### A table of point defects in crystals that contain oxygen and their gap between filled and empty levels and defect formation energy

Below you will find 10 point defects in crystals that contain oxygen, each with its gap between filled and empty levels and defect formation energy. These numbers were calculated, not measured: the method is PBE, and the program is VASP.

| crystal | crystal structure | defect | gap between filled and empty levels (eV) | defect formation energy (eV) |
|---|---|---|---|---|
| TiSiO4 | Pnc2 | Ti vacancy, cell of 23 atoms | 0.00 | 14.1 |
| TiZn2O4 | P4_122 | Ti vacancy, cell of 27 atoms | 0.00 | 13.2 |
| ZnAl2O4 | spinel | Al vacancy, cell of 27 atoms | 0.00 | 11.3 |
| ZnAlInO4 | R3m | Al vacancy, cell of 48 atoms | 0.00 | 10.5 |
| SnO2 | I-42d | Sn vacancy, cell of 23 atoms | 0.99 | 6.5 |
| In2Ge2O7 | C2/m | Ge interstitial, cell of 34 atoms | 0.18 | 2.9 |
| Ba2YNbO6 | Fm-3m | Y-on-Ba antisite, cell of 30 atoms | 0.00 | 2.2 |
| TiVP4O14 | P1 | V-on-P antisite (site 2 of 4), cell of 40 atoms | 0.20 | -0.1 |
| Li2BiAsO6 | R3 | Bi interstitial, cell of 41 atoms | 0.23 | -0.7 |
| ScInO3 | R32 | Sc-on-In antisite, cell of 40 atoms | 2.93 | -5.0 |

On average, the gap between filled and empty levels is 1.04 eV for the 3 crystals that contain indium and 0.20 eV for the remaining ones. The defect formation energy and the gap between filled and empty levels tend to move in opposite directions: where the defect formation energy is higher, the gap between filled and empty levels is mostly smaller. Here is one case that does not fit: the defect formation energy is 6.5 eV for the Sn vacancy in SnO2 and 2.2 eV for the Y-on-Ba antisite in Ba2YNbO6, while the gap between filled and empty levels is 0.99 eV for the Sn vacancy in SnO2 and 0.00 eV for the Y-on-Ba antisite in Ba2YNbO6, so the Sn vacancy in SnO2 has the larger gap between filled and empty levels of the two. The defects are neutral. Their energies assume that atoms are exchanged with the pure elements.